For 13 point defects in crystals that contain cadmium, the maximum gap near the Fermi level and maximum atomic spin moment were calculated with LDA using SIESTA. The results are collected in the following table. Structural relaxation had been performed separately, with PBE, before the values reported here were computed.

```
crystal	crystal structure	defect	max. gap near the Fermi level (eV)	max. spin moment of an atom (μB)
ZnAl4CdO8	F-43m	Al vacancy, cell of 27 atoms	2.66	0.46
ZnCdTeSe	R3m	Zn-on-Te antisite, cell of 28 atoms	1.15	0.00
MgZn3Cd2O6	C222	Zn vacancy (site 2 of 2), cell of 23 atoms	0.60	0.41
Mg2ZnCdS4	I-42m	Mn-doped, +1.2% biaxial strain in the (001) plane, cell of 32 atoms	1.49	4.30
Cd2Sn3O8	C2/m	Cd vacancy, cell of 25 atoms	0.99	0.40
CdCl2	–	Cd vacancy, sheet, cell of 35 atoms	3.88	0.24
MgCdO2	P3m1	Cd vacancy, cell of 35 atoms	0.88	0.37
ZnCdGeSnO6	R3	Ge vacancy, cell of 39 atoms	0.88	0.54
Ga2CdO4	spinel	Zn-doped, cell of 28 atoms	1.11	0.13
MgCdW2O8	P2	Mg-on-W antisite (4-fold site), cell of 24 atoms	2.37	0.88
MgZn2CdO4	Pm	Au-doped, cell of 32 atoms	0.50	0.33
ZnCdSn2O6	R3	Sn vacancy (site 2 of 2), cell of 39 atoms	0.70	0.55
Mg2Cd3O5	C2/m	Mg vacancy, cell of 29 atoms	0.62	0.18
```

Of all crystals listed, the Cd vacancy in CdCl2 shows the largest maximum gap near the Fermi level (3.88 eV). At the other end of the range stands Au-doped MgZn2CdO4, with 0.50 eV. For the crystals considered here, the maximum atomic spin moment and the maximum gap near the Fermi level vary largely independently of each other. Separating out the 10 crystals that contain oxygen gives a mean maximum gap near the Fermi level of 1.13 eV for this subset and 2.17 eV for the others.